This memo covers 12 point defects in crystals that contain gallium. For each one the table gives density of states near the Fermi level and maximum shift of a host atom, as calculated with r2SCAN in VASP 6.6.1.

| crystal | crystal structure | defect | DOS within 0.4 eV of the Fermi level (states/eV per atom) | max. shift of a host atom (Å) |
|---|---|---|---|---|
| Li2Ga | Cmcm | Li vacancy (14-fold site), cell of 35 atoms | 0.243 | 0.731 |
| Ga6Bi5Sb | Pmm2 | Ga vacancy (site 2 of 4), cell of 23 atoms | 0.340 | 0.386 |
| Ga7Pd3 | Im-3m | Ga vacancy (4-fold site), cell of 39 atoms | 0.284 | 0.295 |
| Hf5Ga3 | P6_3/mcm | Ga interstitial, cell of 33 atoms | 0.684 | 0.231 |
| Ga2InAu2 | P6_3/mmc | Au-on-Ga antisite, cell of 30 atoms | 0.320 | 0.197 |
| GaP | rock salt | P-on-Ga antisite, cell of 32 atoms | 0.407 | 0.123 |
| YGa2 | P6/mmm | Ga-on-Y antisite, cell of 24 atoms | 0.389 | 0.118 |
| GaIn2Te3 | P-3m1 | Te-on-In antisite, cell of 24 atoms | 0.419 | 0.100 |
| SrGa2 | P6/mmm | Ga vacancy, cell of 23 atoms | 0.402 | 0.082 |
| GaCuS2 | R-3m | Cu vacancy, cell of 27 atoms | 0.393 | 0.080 |
| Nb3Ga | Pm-3n | Ga-on-Nb antisite, cell of 32 atoms | 0.960 | 0.066 |
| Nb6AlGa | Pm-3 | Nb-on-Ga antisite, cell of 32 atoms | 1.072 | 0.044 |

The maximum shift of a host atom is largest for the Li vacancy in Li2Ga, at 0.731 Å, and smallest for the Nb-on-Ga antisite in Nb6AlGa, at 0.044 Å. In most cases a larger maximum shift of a host atom goes along with a lower density of states near the Fermi level. Compare the Ga interstitial in Hf5Ga3 with the Cu vacancy in GaCuS2: the Ga interstitial in Hf5Ga3 has the larger maximum shift of a host atom, 0.231 Å against 0.080 Å, and still its density of states near the Fermi level is higher, 0.684 states/eV per atom against 0.393 states/eV per atom.